# On the elastic constant C11 and longitudinal speed of sound of crystals that contain cadmium

The elastic constant C11 and longitudinal speed of sound of 7 crystals that contain cadmium were calculated with r2SCAN+rVV10 by means of the unnamed code. The values are reported in the table below.

```
crystal     structure  C11 (GPa)  longitudinal speed of sound (km/s)
La2MnCdO6         R-3      254.5                                5.55
Mg3Cd      Cu3Au type       58.1                                4.38
CdSn2Se2S        P3m1       96.2                                3.93
Al2CdS4        spinel      114.7                                6.20
Cr2CdS4        spinel      120.9                                5.68
Be3CdO4         I-42m      294.1                                7.80
Cd2TeSe          P3m1       66.0                                3.38
```

The highest elastic constant C11 in the table is found for Be3CdO4 (294.1 GPa), and the lowest elastic constant C11 for Mg3Cd (58.1 GPa). As a rule, though not without exceptions, the crystals with the higher elastic constants C11 are also those with the higher longitudinal speeds of sound. The tendency does not hold for La2MnCdO6 and Al2CdS4. Here La2MnCdO6 has the higher elastic constant C11 (254.5 GPa, against 114.7 GPa for Al2CdS4), but its longitudinal speed of sound, 5.55 km/s, is lower than the 6.20 km/s found for Al2CdS4.